## Computed minimum direct gap and electron affinity for films that contain yttrium

For 7 films that contain yttrium I ran rev-vdW-DF2 calculations in CP2K to get the minimum direct gap and electron affinity. The values are in the table.

| crystal | crystal structure | film | minimum direct gap (eV) | electron affinity (eV) |
|---|---|---|---|---|
| LaYO3(11-20) | P3m1 | 5.7 Å | 2.51 | 1.72 |
| YScInN3(010) | – | 7 Å, Y at the surface | 1.34 | 3.00 |
| Lu2YSc3In3N9(010) | – | 7 Å, Lu at the surface | 1.23 | 3.18 |
| YSc3Al2In3N9(010) | – | 7 Å, Al at the surface | 0.88 | 4.20 |
| YSc2In2N5(110) | C2/m | 9.4 Å | 0.55 | 3.69 |
| YSc3Ga2In3N9(010) | – | 7 Å, Ga at the surface | 0.39 | 4.60 |
| YIn2N3(010) | Immm | 9.6 Å | 0.26 | 4.07 |

- The minimum direct gap and the electron affinity tend to move in opposite directions in this table, although a few rows break the pattern.
- One exception is YSc3Al2In3N9(010): its minimum direct gap is larger than that of YSc2In2N5(110) (0.88 eV against 0.55 eV), yet its electron affinity is larger (4.20 eV against 3.69 eV).
- LaYO3(11-20) has the largest minimum direct gap in the table (2.51 eV), and YIn2N3(010) has the smallest minimum direct gap (0.26 eV).